## Computed values of maximum atomic spin moments for crystals of two elements

The following table gives 7 crystals of two elements together with their maximum atomic spin moments, as obtained from LDA calculations run in FLEUR. Keep in mind that a different method, r2SCAN+rVV10, was used to relax the crystal structures before these calculations were done. Do not mistake the mean atomic mass for a computed property, because it comes straight from the formula of each crystal.

\begin{tabular}{lrrr}
\hline
crystal & structure & max. spin moment of an atom (μB) & mean atomic mass (u) \\
\hline
MnCl3 & R-3 & 3.6 & 40 \\
VTe2 & Pa-3 & 2.4 & 102 \\
NiBr2 & R-3m & 1.3 & 73 \\
VTe2 & P6\_3/mmc & 0.7 & 102 \\
VSe2 & P6\_3/mmc & 0.6 & 70 \\
VTe2 & CdI2 type & 0.6 & 102 \\
VS2 & P6\_3/mmc & 0.3 & 38 \\
\hline
\end{tabular}

The maximum atomic spin moment ranges from 0.3 μB for VS2 up to 3.6 μB for MnCl3. We looked for a connection between maximum atomic spin moment and mean atomic mass in these data but found none that is clear. For VS2 0.3 μB, VSe2 0.6 μB, VTe2 (P6_3/mmc) 0.7 μB, where one element is replaced by the next one down the same group, the maximum atomic spin moment goes up at each step.